**Maximum shift of a host atom, gap between filled and empty levels and outward shift of the neighbours of point defects in crystals that contain tin**

The table summarizes the maximum shift of a host atom, gap between filled and empty levels and outward shift of the neighbours computed for 15 point defects in crystals that contain tin, using the PBEsol method as implemented in GPAW 26.7.0.

```
crystal     crystal structure                                                                      defect  max. shift of a host atom (Å)  gap between filled and empty levels (eV)  mean outward shift of neighbours (Å)
Si5Ge6Sn                   Cm                                  Ge vacancy (site 4 of 6), cell of 35 atoms                          2.077                                      0.00                                -0.609
Ge3Sn                  P6_3mc                                 Ge vacancy (next to 4 Ge), cell of 31 atoms                          2.063                                      0.00                                -0.582
SiGe4Sn3                 P3m1                                  Ge vacancy (site 3 of 4), cell of 31 atoms                          2.215                                      0.00                                -0.531
Si5Ge3Sn2                  Cm                                  Si vacancy (site 1 of 5), cell of 29 atoms                          1.840                                      0.00                                -0.428
SiGe2Sn                  Pmm2                                                Si vacancy, cell of 31 atoms                          0.475                                      0.00                                -0.339
Si2GeSn                  Pmm2                                                Ge vacancy, cell of 31 atoms                          0.514                                      0.00                                -0.291
Si3Ge4Sn                 Pmm2                                         Si-on-Sn antisite, cell of 32 atoms                          0.169                                      0.35                                -0.166
Si3Sn                   P-3m1                                         Si-on-Sn antisite, cell of 32 atoms                          0.188                                      0.04                                -0.158
Ge3SnO8                    P2                                   O vacancy (site 3 of 4), cell of 23 atoms                          0.255                                      1.38                                -0.063
Hf2Sn2SeS7                 Cm                            Se-on-S antisite (site 1 of 5), cell of 24 atoms                          0.210                                      0.08                                -0.004
PtSnSeS3                 Ima2                  Se-on-S antisite (next to 2 Pt and 1 Sn), cell of 24 atoms                          0.045                                      0.33                                 0.017
Si14GeSn                P-42m                           Ge-on-Si antisite (site 4 of 5), cell of 32 atoms                          0.038                                      0.21                                 0.037
ZrSnS4                     Pc                                         Sn-on-Zr antisite, cell of 24 atoms                          0.183                                      0.31                                 0.059
SnSiO4                   Cmmm  Sn-on-Si antisite, +1% biaxial strain in the (001) plane, cell of 24 atoms                          0.207                                      2.18                                 0.175
Si7SnC8                    Pm                                  Si vacancy (site 7 of 7), cell of 31 atoms                          0.479                                      0.12                                 0.259
```

Crystals with a larger gap between filled and empty levels tend to show a larger outward shift of the neighbours as well. An exception is provided by the O vacancy in Ge3SnO8 and the Si vacancy in Si7SnC8: the O vacancy in Ge3SnO8 has the larger gap between filled and empty levels (1.38 eV against 0.12 eV), yet its outward shift of the neighbours is smaller (-0.063 Å against 0.259 Å). Another deviation is observed for the Si-on-Sn antisite in Si3Ge4Sn relative to the Se-on-S antisite in Hf2Sn2SeS7. The gap between filled and empty levels of the Si-on-Sn antisite in Si3Ge4Sn is larger, at 0.35 eV compared with 0.08 eV, whereas its outward shift of the neighbours is smaller, at -0.166 Å compared with -0.004 Å.